# Table of lattice parameter a, density and lattice parameter b for crystals of space group Imma that contain copper

This report covers 8 crystals of space group Imma that contain copper. For each of them I calculated the lattice parameter a, density and lattice parameter b with PET-OMAD-S in UPET 0.3.1, and the table gives the values.

| crystal | a (Å) | density (g/cm³) | b (Å) |
|---|---|---|---|
| TiCoCuO4 | 5.7995 | 5.660 | 5.928 |
| MgCuAg | 4.9720 | 6.658 | 5.428 |
| ZrAlCu | 5.1024 | 6.336 | 5.247 |
| AlCuAg | 4.8652 | 7.665 | 5.183 |
| AlCuPt | 4.6689 | 11.938 | 5.170 |
| Cu4SiGe | 5.1541 | 7.587 | 5.154 |
| AlCuIr | 4.5840 | 12.177 | 5.103 |
| AlCuW | 4.7275 | 11.482 | 4.981 |

As far as I can see, the density tends to run against the lattice parameter a: where the lattice parameter a is larger, the density is usually lower. I note an exception in Cu4SiGe compared with MgCuAg: its lattice parameter a is larger (5.1541 Å versus 4.9720 Å), while its density is higher (7.587 g/cm³ versus 6.658 g/cm³). For the 5 entries that contain aluminium, I get a mean lattice parameter a of 4.7896 Å. The other crystals give a mean of 5.3085 Å. TiCoCuO4 comes out with the largest lattice parameter a in the table, 5.7995 Å, while the smallest lattice parameter a, 4.5840 Å, belongs to AlCuIr.